I ran PBE calculations in GPAW for 7 crystals of space group P3_221, and the table collects the resulting lattice parameter a, density and formation energy.

```
crystal	a (Å)	density (g/cm³)	formation energy (eV/atom)
CdTe	4.61	6.24	-0.35
SiO2	5.02	2.48	-2.69
HgSe	4.49	8.02	-0.21
SnO2	5.47	4.56	-1.33
CdSe	4.28	6.07	-0.52
HgTe	4.69	8.24	-0.14
GeO2	5.09	4.02	-1.56
```

The highest formation energy in the table belongs to HgTe (-0.14 eV/atom), and the lowest to SiO2 (-2.69 eV/atom). Ranking the entries by their densities gives precisely the same ranking as sorting them by their formation energies.